**Point defects in crystals that contain antimony: calculated outward shift of the neighbours and defect formation energy**

Calculated values of the outward shift of the neighbours and defect formation energy are reported here for 11 point defects in crystals that contain antimony. All calculations were carried out in the unnamed code at the PBE level.

```
crystal      crystal structure                                                       defect  mean outward shift of neighbours (Å)  defect formation energy (eV)
Ga3SbAs2                  P3m1                   As vacancy (site 2 of 2), cell of 23 atoms                                −0.317                           2.5
AlGa2In5Sb8               Amm2  In-on-Sb antisite (next to 2 Ga and 2 In), cell of 32 atoms                                −0.016                           1.2
Sb2Te3                       –     Sb-on-Te antisite (3-fold site), sheet, cell of 45 atoms                                −0.169                           0.6
GaInSb2                  P-4m2                          Ga-on-Sb antisite, cell of 32 atoms                                −0.167                           1.1
Ga2In2Sb3As                R3m         Ga vacancy (next to 1 As and 3 Sb), cell of 31 atoms                                −0.240                           2.4
AlBSb2                     R3m          Sb vacancy (next to 1 Al and 3 B), cell of 27 atoms                                 0.240                           3.3
LaFe4Sb12                 Im-3                          Fe-on-Sb antisite, cell of 34 atoms                                −0.226                           2.4
Sb                        R-3m                                 Sb vacancy, cell of 31 atoms                                −0.114                           1.4
LaSbTe                  P4/nmm                                 La vacancy, cell of 23 atoms                                 0.000                           5.9
In2SbAs                  P-4m2                          Sb-on-As antisite, cell of 32 atoms                                 0.127                           0.2
Ga8AuSb                     C2                   Ga vacancy (3-fold site), cell of 29 atoms                                −0.079                           0.4
```

Of all entries, the Sb vacancy in AlBSb2 has the largest outward shift of the neighbours, at 0.240 Å, while the As vacancy in Ga3SbAs2 has the smallest, at −0.317 Å. No clear relation between the defect formation energy and the outward shift of the neighbours is seen in this table.

Only neutral defects are treated, and the energies are stated for exchange of atoms with the pure elements.